Calculated distance to the site's neighbours and change in volume per atom for zinc-doped crystals

The following distance to the site's neighbours and change in volume per atom of 14 zinc-doped crystals were calculated with VASP at the r2SCAN level.

| crystal | crystal structure | defect | mean distance to neighbours (Å) | change in volume (%) |
|---|---|---|---|---|
| CdP2 | Pna2_1 | Zn-doped, cell of 24 atoms | 2.444 | -2.13 |
| AlIn2P3 | P3m1 | Zn-doped, cell of 24 atoms | 2.369 | -2.29 |
| GaAlAs2 | P3m1 | Zn-doped, cell of 36 atoms | 2.448 | -0.18 |
| AlInSbAs | R3m | Zn-doped, cell of 32 atoms | 2.559 | -1.86 |
| ZrAl3 | I4/mmm | Zn-doped, cell of 32 atoms | 2.895 | -0.07 |
| BaMg2Tl | Heusler | Zn-doped, cell of 32 atoms | 3.207 | -1.03 |
| Co | fcc | Zn-doped, cell of 27 atoms | 2.521 | 0.62 |
| ZrSiS | P4/nmm | Zn-doped, cell of 24 atoms | 2.674 | 0.10 |
| InAs | zinc blende | Zn-doped, cell of 32 atoms | 2.479 | -1.56 |
| CsAu | CsCl type | Zn-doped, cell of 32 atoms | 3.848 | 1.01 |
| Li2MgSi | P-43m | Zn-doped, cell of 32 atoms | 2.600 | 0.24 |
| LiNiO2 | I4_1/amd | Zn-doped, cell of 32 atoms | 2.026 | 2.50 |
| InSb | zinc blende | Zn-doped, cell of 32 atoms | 2.657 | -1.90 |
| Ga2B3N5 | Cm | Zn-doped, cell of 30 atoms | 1.946 | -0.34 |

Sorting by change in volume per atom does not bring the distances to the site's neighbours into any clear order. The change in volume per atom ranges from -2.29 % for Zn-doped AlIn2P3 to 2.50 % for Zn-doped LiNiO2.